Table of density of states near the Fermi level and maximum atomic spin moment for point defects in crystals that contain vanadium

The density of states near the Fermi level and maximum atomic spin moment of 9 point defects in crystals that contain vanadium were calculated with LDA, using GPAW 26.7.0, and are collected in the table. All structures were first relaxed using PBE+D3(BJ).

| crystal | crystal structure | defect | DOS within 0.4 eV of the Fermi level (states/eV per atom) | max. spin moment of an atom (μB) |
|---|---|---|---|---|
| TaVSe4 | P-6m2 | 25% Sb, −0.8% biaxial strain in the (0001) plane | 0.830 | 0.434 |
| VSbSe4 | P-6m2 | Ti-doped, cell of 24 atoms | 0.590 | 0.941 |
| VWSe2S2 | P3m1 | 25% As | 0.584 | 0.359 |
| VMoSe2S2 | P3m1 | Sb-doped, cell of 24 atoms | 0.549 | 0.006 |
| VWSe4 | P-6m2 | Nb-doped, cell of 24 atoms | 0.498 | 0.643 |
| VMoS4 | P-6m2 | 25% As | 0.440 | 0.246 |
| VW2MoS8 | P3m1 | 12.5% Sb | 0.327 | 0.050 |
| VWS4 | P-6m2 | 6.25% Br | 0.318 | 0.000 |
| VW3S8 | P-6m2 | 16.7% Bi | 0.299 | 0.012 |

The extremes of maximum atomic spin moment are Ti-doped VSbSe4 with 0.941 μB and VWS4 with 6.25% Br with 0.000 μB. Where the maximum atomic spin moment is larger, the density of states near the Fermi level is mostly higher too. Compare Nb-doped VWSe4 with VWSe2S2 with 25% As: the maximum atomic spin moment is 0.643 μB and 0.359 μB respectively, so Nb-doped VWSe4 has the larger maximum atomic spin moment, yet its density of states near the Fermi level is lower (0.498 states/eV per atom against 0.584 states/eV per atom). Crystals that contain sulfur (6 of them) have an average maximum atomic spin moment of 0.112 μB, and the others one of 0.673 μB.